## Results for crystals that contain ruthenium: density of states near the Fermi level, degree of spin polarisation near the Fermi level and maximum atomic spin moment

This table holds density of states near the Fermi level, degree of spin polarisation near the Fermi level and maximum atomic spin moment for 10 crystals that contain ruthenium. The values come from PW91 calculations run in GPAW 26.7.0. The geometries were taken from an earlier relaxation with PBEsol.

| crystal | DOS within 0.2 eV of the Fermi level (states/eV per atom) | degree of spin polarisation (%) | max. spin moment of an atom (μB) |
|---|---|---|---|
| NbMn2RuO6 (R3) | 0.37 | 99.87 | 4.17 |
| ZrRuPb2O6 (P4/mmm) | 0.36 | 15.00 | 1.03 |
| Co3Ru2Mo (P3m1) | 1.16 | 3.60 | 1.24 |
| Co3Ru2W (P3m1) | 1.15 | 1.92 | 1.24 |
| RuSnPb2O6 (I4/m) | 0.45 | 93.09 | 1.32 |
| ZrRuN2 (P4/mmm) | 0.72 | 29.83 | 0.40 |
| ZrRuPb2O6 (I4/m) | 0.29 | 92.98 | 1.36 |
| Ti3Ru5 (Im-3m) | 0.92 | 17.46 | 0.88 |
| BaSrRu2O6 (Imm2) | 0.43 | 23.20 | 1.24 |
| Co2Ni3PdRu2 (Pmm2) | 1.55 | 8.90 | 1.41 |

The density of states near the Fermi level and the degree of spin polarisation near the Fermi level tend to move in opposite directions: a higher density of states near the Fermi level usually comes with a lower degree of spin polarisation near the Fermi level. An exception appears with RuSnPb2O6 (density of states near the Fermi level 0.45 states/eV per atom, degree of spin polarisation near the Fermi level 93.09 %) and ZrRuPb2O6 (P4/mmm) (density of states near the Fermi level 0.36 states/eV per atom, degree of spin polarisation near the Fermi level 15.00 %): the crystal with the higher density of states near the Fermi level, RuSnPb2O6, has the higher degree of spin polarisation near the Fermi level. NbMn2RuO6 tops the table in degree of spin polarisation near the Fermi level with 99.87 %, while Co3Ru2W comes last with 1.92 %.